**Net spin moment per atom, formation energy and mean nearest-neighbour distance of crystals of space group P-6m2 that contain selenium**

11 crystals of space group P-6m2 that contain selenium were calculated with PBE+D3(BJ) in VASP 6.6.1. The table gives their net spin moment per atom, formation energy and mean nearest-neighbour distance.

| crystal | net moment per atom (μB) | formation energy (eV/atom) | mean nearest-neighbour distance (Å) |
|---|---|---|---|
| Sc2CuSeS3 | 0.1 | −1.324 | 2.43 |
| VAlSe2O2 | 0.1 | −0.952 | 2.36 |
| TiV3Se4S4 | 0.2 | −0.908 | 2.42 |
| NbVSe2S2 | 0.1 | −0.874 | 2.48 |
| VInSe2O2 | 0.1 | −0.873 | 2.41 |
| V3WSe4S4 | 0.2 | −0.826 | 2.41 |
| VWMo2Se8 | 0.1 | −0.651 | 2.52 |
| VWSe4 | 0.1 | −0.624 | 2.51 |
| TaReSe4 | 0.1 | −0.471 | 2.55 |
| VReSe4 | 0.1 | −0.418 | 2.49 |
| ReTeSe | 0.1 | 0.073 | 2.61 |

A larger mean nearest-neighbour distance tends to go with a higher formation energy in this set. Sc2CuSeS3 and VInSe2O2 go against this: Sc2CuSeS3 has the larger mean nearest-neighbour distance (2.43 Å against 2.41 Å), yet its formation energy is lower, −1.324 eV/atom against −0.873 eV/atom. The 3 crystals that contain rhenium have a mean formation energy of −0.272 eV/atom, the others one of −0.879 eV/atom.